## Density of states near the Fermi level and Fermi velocity of crystals with the fluorite structure

Here we look at 6 crystals with the fluorite structure. Their density of states near the Fermi level and Fermi velocity were calculated with LDA, using FLEUR, and are given in the table. All crystal structures come from an earlier relaxation with PBEsol. The mean atomic mass in the table is not a calculated result, since it follows directly from the formula.

```
crystal  DOS within 0.2 eV of the Fermi level (states/eV per atom)  mean atomic mass (u)  mean Fermi velocity (×10⁵ m/s)
CoSi2                                                          0.3                  38.4                            7.57
IrSn2                                                          0.5                 143.2                            7.33
NiAs2                                                          0.3                  69.5                            5.55
ZrH2                                                           0.5                  31.1                            2.59
TbH2                                                           3.9                  53.6                            0.47
PrO2                                                           2.8                  57.6                            0.40
```

Of all the crystals in the table, CoSi2 has the highest Fermi velocity (7.57 ×10⁵ m/s) and PrO2 the lowest (0.40 ×10⁵ m/s). In general, the density of states near the Fermi level goes down as the Fermi velocity goes up, although not in every case. This does not hold for IrSn2 and NiAs2, though: the Fermi velocity of IrSn2 is higher (7.33 ×10⁵ m/s compared with 5.55 ×10⁵ m/s), yet its density of states near the Fermi level is higher than that of NiAs2 (0.5 states/eV per atom compared with 0.3 states/eV per atom).